Crystals that contain titanium and their calculated effective electron mass and minimum direct gap

The effective electron mass and minimum direct gap of 11 crystals that contain titanium were calculated with PBE+U, using VASP, and are collected in the table.

| crystal | electron mass (mₑ) | minimum direct gap (eV) |
|---|---|---|
| BaMgZrTiO6 (F-43m) | 0.341 | 1.336 |
| ZrTiGe2O6 (Fm-3m) | 0.286 | 1.616 |
| TiSiSn2O8 (I-4m2) | 0.383 | 1.870 |
| Ti2Ge3SnO9 (P4/mmm) | 0.300 | 2.033 |
| BaTiO3 (cubic perovskite) | 0.666 | 2.216 |
| Ba3Ti2SnO9 (P4/mmm) | 0.390 | 2.269 |
| ZrTiPb2O6 (Fm-3m) | 0.276 | 2.506 |
| BaCaZrTiO6 (F-43m) | 0.624 | 2.593 |
| Ti2GeO6 (C222) | 1.536 | 3.828 |
| Hf2TiSiO8 (I-4m2) | 2.101 | 3.908 |
| TiGeO4 (F-43m) | 1.905 | 4.046 |

Hf2TiSiO8 has the largest effective electron mass in the table (2.101 mₑ), and ZrTiPb2O6 the smallest effective electron mass (0.276 mₑ). Crystals with a larger effective electron mass tend to have a larger minimum direct gap. The tendency does not hold for TiSiSn2O8 relative to ZrTiPb2O6: with 0.383 mₑ against 0.276 mₑ, TiSiSn2O8 has the larger effective electron mass, but its minimum direct gap of 1.870 eV is smaller than that of ZrTiPb2O6, 2.506 eV. A mean effective electron mass of 0.382 mₑ is found for the 4 crystals that contain zirconium, against 1.040 mₑ for the rest.